We calculated the formation energy, density and volume per atom of 9 crystals with the Heusler structure with PET-OMat-S, using UPET. The results are collected in the table.

| crystal | formation energy (eV/atom) | density (g/cm³) | volume per atom (Å³) |
|---|---|---|---|
| GaNi2Cu | -0.247 | 8.89 | 11.7 |
| MnRu2Si | -0.462 | 9.20 | 12.9 |
| Al2CoIr | -0.791 | 9.92 | 12.8 |
| Li2NdIn | -0.327 | 5.27 | 21.5 |
| Mg2ZnAg | -0.162 | 5.06 | 18.2 |
| Al2CuAg | -0.015 | 6.25 | 15.0 |
| NaLi2Sb | -0.579 | 3.30 | 19.9 |
| NiAg2Sn | 0.154 | 9.42 | 17.3 |
| LiInAg2 | -0.242 | 7.62 | 18.4 |

As a tendency, a larger volume per atom went with a lower density in this table. An exception to this was found in NiAg2Sn compared with GaNi2Cu: 17.3 Å³ against 11.7 Å³ for the volume per atom, which is larger for NiAg2Sn, but 9.42 g/cm³ against 8.89 g/cm³ for the density, which is higher for NiAg2Sn.

Although NiAg2Sn had the larger volume per atom, it was the denser of the two, because its atoms were heavier on average (98 u against 63 u for GaNi2Cu). The volume per atom was largest for Li2NdIn (21.5 Å³) and smallest for GaNi2Cu (11.7 Å³).